This table holds calculated band gap, effective hole mass and effective electron mass for 8 crystals that contain nitrogen. The method was r2SCAN, and the program VASP 6.6.1. The structures used were those relaxed previously with rev-vdW-DF2, a separate method. The column for mean atomic mass is obtained from the formula of each crystal and not from the calculations.

```
crystal            band gap (eV)  mean atomic mass (u)  hole mass (mₑ)  electron mass (mₑ)
HgSbI2N (Amm2)               1.5                118.03            0.85               1.007
LaAgNCl (R3m)                1.9                 74.06            1.24               0.384
Ga2B2AsN3 (P-6m2)            0.9                 34.75            0.21               0.208
Al3Ga5N8 (Pmm2)              2.3                 33.85            0.45               0.228
Al2B2AsN3 (P-6m2)            0.8                 24.07            0.18               0.184
Al2GaBN4 (Pmm2)              2.4                 23.82            2.25               0.345
AlB5P2N4 (P3m1)              0.9                 16.58            0.46               0.802
BN (Fmm2)                    3.9                 12.41            0.93               0.464
```

The data show that a larger band gap is usually found alongside a larger effective hole mass. Against the tendency, HgSbI2N shows a larger effective hole mass than Al3Ga5N8 (0.85 mₑ against 0.45 mₑ) together with a smaller band gap (1.5 eV against 2.3 eV). Among these crystals the effective hole mass is largest for Al2GaBN4 (2.25 mₑ) and smallest for Al2B2AsN3 (0.18 mₑ).